For this part of the report we calculated the maximum atomic spin moments of 9 crystals that contain silver using r2SCAN in VASP, and the results are collected in the table. Before these calculations, the crystal structures had been relaxed with PBE. The mean atomic mass in the table is not a calculated result, since it follows directly from the formula.

| crystal | structure | mean atomic mass (u) | max. spin moment of an atom (μB) |
|---|---|---|---|
| CoAg2Sn | Heusler | 98.3 | 1.84 |
| CeCuAgGe2 | I-4m2 | 91.4 | 0.90 |
| Cd3CoCu3Ag | P4mm | 86.8 | 1.91 |
| CoAg | CsCl type | 83.4 | 2.03 |
| NiAg | WC type | 83.3 | 0.59 |
| Co3Ag | P6_3/mmc | 71.2 | 2.02 |
| Co3Ag | I4/mmm | 71.2 | 2.00 |
| NdFeAgSi3 | P-6m2 | 65.4 | 2.99 |
| Mn3AgN | Pm-3m | 57.3 | 3.64 |

Of all the crystals in the table, Mn3AgN has the largest maximum atomic spin moment (3.64 μB) and NiAg the smallest (0.59 μB). Most of the time, the crystals whose maximum atomic spin moment is larger are the ones whose mean atomic mass is lower. One case that goes against this is CoAg2Sn compared with NiAg. With a maximum atomic spin moment of 1.84 μB against 0.59 μB, CoAg2Sn has the larger maximum atomic spin moment, but its mean atomic mass of 98.3 u is higher than the 83.3 u of NiAg. The same thing happens with CoAg and Co3Ag (I4/mmm). Even though CoAg has the larger maximum atomic spin moment, at 2.03 μB versus 2.00 μB, its mean atomic mass is higher: 83.4 u for CoAg and 71.2 u for Co3Ag (I4/mmm). Whether all of these crystals can be made is not something these calculations answer, and a few exist only on paper.